## The formation energy and elastic constant C12 of crystals that contain sulfur

Below are 12 crystals that contain sulfur with their formation energy and elastic constant C12. Every value comes from a PET-OMAD-S calculation in UPET 0.3.1.

<table>
<tr><th>crystal</th><th>structure</th><th>formation energy (eV/atom)</th><th>C12 (GPa)</th></tr>
<tr><td>GaCuS2</td><td>I-42d</td><td>−0.6169</td><td>69</td></tr>
<tr><td>YTi2S4I</td><td>P4/mmm</td><td>−1.3609</td><td>60</td></tr>
<tr><td>Ag6BiPS6</td><td>R3</td><td>−0.1209</td><td>39</td></tr>
<tr><td>Mg3Hg4Se5S2</td><td>R3m</td><td>−0.6494</td><td>41</td></tr>
<tr><td>Ag3AsS4</td><td>I-42m</td><td>−0.0713</td><td>58</td></tr>
<tr><td>LiSbS2</td><td>R-3m</td><td>−0.6974</td><td>29</td></tr>
<tr><td>Mg2ZnCd3Se5S</td><td>P3m1</td><td>−0.7880</td><td>43</td></tr>
<tr><td>ZnBe2Cd3Se5S</td><td>P3m1</td><td>−0.5848</td><td>44</td></tr>
<tr><td>Lu2ZnS4</td><td>spinel</td><td>−1.5543</td><td>60</td></tr>
<tr><td>Sn2PbSe2S</td><td>P3m1</td><td>−0.4767</td><td>31</td></tr>
<tr><td>CaPbS2</td><td>R-3m</td><td>−1.3627</td><td>30</td></tr>
<tr><td>Zn2BeSeS2</td><td>P3m1</td><td>−0.8018</td><td>50</td></tr>
</table>

The highest elastic constant C12 belongs to GaCuS2 (69 GPa), the lowest elastic constant C12 to LiSbS2 (29 GPa). For these crystals, the formation energy and the elastic constant C12 appear unrelated. The formation energy hardly separates YTi2S4I from CaPbS2 (−1.3609 eV/atom against −1.3627 eV/atom). Their elastic constants C12, 60 GPa and 30 GPa, differ clearly.